Results for crystals that contain nitrogen: effective electron mass, band gap and volume per atom

For 8 crystals that contain nitrogen, the table lists effective electron mass, band gap and volume per atom. These are calculated values, obtained with optB88-vdW in CP2K. The mean atomic mass isn't a calculated result, of course: it follows directly from the formula.

| crystal | structure | electron mass (mₑ) | mean atomic mass (u) | band gap (eV) | volume per atom (Å³) |
|---|---|---|---|---|---|
| ZrIN | R-3m | 0.89 | 77.4 | 0.72 | 21.68 |
| CuBiNF | P3m1 | 0.75 | 76.4 | 0.37 | 17.73 |
| HfNF | Pmn2_1 | 1.07 | 70.5 | 2.80 | 13.49 |
| Si2PbN4 | P2_1/m | 0.42 | 45.6 | 0.90 | 13.32 |
| AlGa2B3As3N3 | P-62m | 0.30 | 38.8 | 0.73 | 16.52 |
| AlGa4N5 | R3m | 0.17 | 37.6 | 1.79 | 11.63 |
| Al2GaB3As3N3 | P-62m | 0.28 | 35.2 | 0.74 | 16.35 |
| Si3Ge3N8 | P-6 | 0.36 | 29.6 | 3.04 | 11.62 |

There is a general tendency for the effective electron mass to be larger where the mean atomic mass is higher. AlGa4N5 goes against this: its mean atomic mass is higher than that of Si3Ge3N8 (37.6 u against 29.6 u), yet its effective electron mass is smaller (0.17 mₑ against 0.36 mₑ).

The effective electron mass ranges from 0.17 mₑ for AlGa4N5 up to 1.07 mₑ for HfNF. If you take the 3 crystals that contain gallium, their mean effective electron mass comes to 0.25 mₑ, against 0.70 mₑ for the remainder.